Refractive index, Grüneisen parameter and basal-plane thermal expansion coefficient at 300 K: crystals of space group R-3

Each of the 9 crystals of space group R-3 in this table has its refractive index, Grüneisen parameter and basal-plane thermal expansion coefficient at 300 K given, calculated with PBEsol in VASP 6.6.1.

| crystal | long-wavelength refractive index | Grüneisen parameter at 300 K | basal-plane thermal expansion coefficient at 300 K (×10⁻⁶/K) |
|---|---|---|---|
| GaInF6 | 1.536 | 0.58 | 34 |
| ZnSiO3 | 1.953 | 1.46 | 5 |
| AlGaF6 | 1.465 | 0.70 | 30 |
| CaMgSi2O6 | 1.711 | 1.04 | 6 |
| LiNbO3 | 2.122 | 1.70 | 14 |
| AlInF6 | 1.477 | 0.57 | 35 |
| MgSiO3 | 1.778 | 1.31 | 6 |
| CaMgGe2O6 | 1.808 | 1.01 | 7 |
| MgGeO3 | 1.901 | 1.30 | 7 |

The Grüneisen parameter ranges from 0.57 for AlInF6 up to 1.70 for LiNbO3. Crystals with a larger Grüneisen parameter mostly have a higher refractive index too. GaInF6 and AlGaF6 are one counterexample. The Grüneisen parameter of AlGaF6 (0.70) is larger than that of GaInF6 (0.58), but the refractive index of AlGaF6 (1.465) is lower than that of GaInF6 (1.536).